**Calculated lattice parameter c and longitudinal speed of sound of crystals of space group Cmc2_1 that contain tin**

For each of 6 crystals of space group Cmc2_1 that contain tin, the table records the lattice parameter c and longitudinal speed of sound as calculated with PET-MAD-S 1.6 in UPET.

| crystal | c (Å) | longitudinal speed of sound (km/s) |
|---|---|---|
| Ag2SnTe2Se | 7.306 | 3.1 |
| Ba2SnAs2 | 7.152 | 3.3 |
| Ag2SnSeS2 | 6.826 | 3.4 |
| SiGe3Sn2 | 6.898 | 4.6 |
| GeSn3C2 | 6.334 | 5.0 |
| Si2Ge3Sn | 6.679 | 5.2 |

On the whole, the longitudinal speed of sound is lower where the lattice parameter c is larger. One exception is SiGe3Sn2: its lattice parameter c of 6.898 Å is larger than the 6.826 Å of Ag2SnSeS2, but its longitudinal speed of sound, 4.6 km/s, is higher than that of Ag2SnSeS2, 3.4 km/s. Averaged over the 3 crystals that contain germanium, the longitudinal speed of sound is 4.9 km/s. The remaining crystals average 3.3 km/s. In this table the highest longitudinal speed of sound belongs to Si2Ge3Sn (5.2 km/s) and the lowest to Ag2SnTe2Se (3.1 km/s).